# Table of minimum direct gap, volume per atom and density for crystals of two elements

Listed below are 11 crystals of two elements. For each, the minimum direct gap, volume per atom and density were calculated with LAK, using VASP 6.6.1.

```
crystal            minimum direct gap (eV)  volume per atom (Å³)  density (g/cm³)
BeO (rock salt)                      9.911                  6.01            3.457
SiC (zinc blende)                    5.530                 10.41            3.199
TeO2 (P4_12_12)                      3.617                 15.42            5.728
BaO2 (I4/mmm)                        2.824                 17.13            5.471
RuAs2 (Pnnm)                         1.028                 17.52            7.926
MgSe (rock salt)                     3.899                 20.75            4.132
ZnCl2 (Pnnm)                         4.175                 21.36            3.532
Si5Ge3 (Amm2)                        1.226                 21.68            3.431
Cu2Se (Pn-3m)                        1.924                 24.53            4.649
CoSb3 (Im-3)                         0.418                 24.58            7.166
InP (wurtzite)                       1.383                 26.73            4.528
```

The volume per atom ranges from 6.01 Å³ for BeO to 26.73 Å³ for InP. The volume per atom and the minimum direct gap tend to move in opposite directions. Where the volume per atom is larger, the minimum direct gap is mostly smaller. Against the trend, the minimum direct gap of ZnCl2 is larger than that of BaO2, at 4.175 eV against 2.824 eV. This holds although the volume per atom of ZnCl2 is larger, at 21.36 Å³ against 17.13 Å³. Split the table by whether the crystals contain oxygen. The 3 that do have a mean volume per atom of 12.85 Å³. The others average 20.95 Å³.